Table of change in volume per atom and density of states near the Fermi level for point defects in crystals that contain titanium

Below are the change in volume per atom and density of states near the Fermi level of 12 point defects in crystals that contain titanium, all computed with r2SCAN using the unnamed plane-wave code.

```
crystal        crystal structure                                         defect  change in volume (%)  DOS within 0.4 eV of the Fermi level (states/eV per atom)
Ti2Rh                     I4/mmm                                       5.56% Nb                   0.5                                                      0.555
Ti                           hcp                                       5.56% Ga                  -1.2                                                      1.089
TiTaCN                       R3m                      B-doped, cell of 28 atoms                   0.6                                                      0.313
ZrHf4Ti2IrSi8                 Pm                     Ni-doped, cell of 32 atoms                  -0.2                                                      0.403
Zr3TiN2                     Amm2                     Ta-doped, cell of 24 atoms                  -1.3                                                      0.459
TiSi2                       Fddd  25% Sn, −3% biaxial strain in the (010) plane                   8.8                                                      0.348
LiTi2O4                   spinel                                       6.25% Cl                   3.8                                                      0.399
Ti3MoSi8                    Imm2                     Mg-doped, cell of 60 atoms                   0.8                                                      0.356
TiAl                      P4/mmm                                         25% Zr                   5.3                                                      0.776
HfTiSi4                     Amm2                     Zr-doped, cell of 54 atoms                   0.2                                                      0.245
Ti2N                      rutile                                         25% Hf                   6.4                                                      0.461
Ti4O5                       I4/m                      N-doped, cell of 36 atoms                   0.0                                                      0.398
```

There is no clear link between change in volume per atom and density of states near the Fermi level here. Averaged over the 4 crystals that contain silicon, the density of states near the Fermi level is 0.338 states/eV per atom. For the others it is 0.556 states/eV per atom. Ti with 5.56% Ga tops the table in density of states near the Fermi level with 1.089 states/eV per atom, while Zr-doped HfTiSi4 is at the bottom with 0.245 states/eV per atom.